Computed ionisation energy, maximum atomic spin moment and electron affinity for films that contain manganese

Using VASP with PBEsol, we computed the ionisation energy, maximum atomic spin moment and electron affinity of 9 films that contain manganese, and the table reports the results.

```
crystal          crystal structure    film  ionisation energy (eV)  max. spin moment of an atom (μB)  electron affinity (eV)
NbMnO4(100)                  I-4m2   3.9 Å                     6.4                              3.54                    5.42
V2Mn2O7(110)                  C2/m  15.0 Å                     5.2                              4.24                    5.10
MnHgSeS(11-20)                P3m1   8.3 Å                     4.9                              4.26                    4.64
MnCdTeSe(11-20)                R3m   8.7 Å                     4.7                              4.30                    4.47
Li2MnO2F(010)                   Cc  13.1 Å                     4.0                              3.61                    3.76
Ca2Ti2MnO8(110)               C2/m  10.4 Å                     5.4                              2.68                    3.65
CsKMnH6(110)                 F-43m   6.0 Å                     5.0                              3.01                    2.72
LiMnPO4(100)                   I-4   4.8 Å                     4.6                              4.40                    2.40
K2MnF4(001)                 I4/mmm  19.7 Å                     2.1                              4.54                    1.03
```

Crystals with a higher ionisation energy tend to have a smaller maximum atomic spin moment, although the trend is not strict. An example that departs from the trend is MnHgSeS(11-20). Its ionisation energy of 4.9 eV lies above the 4.0 eV of Li2MnO2F(010), yet its maximum atomic spin moment is larger: 4.26 μB against 3.61 μB. Of all entries, K2MnF4(001) shows the largest maximum atomic spin moment and Ca2Ti2MnO8(110) the smallest, at 4.54 μB and 2.68 μB respectively.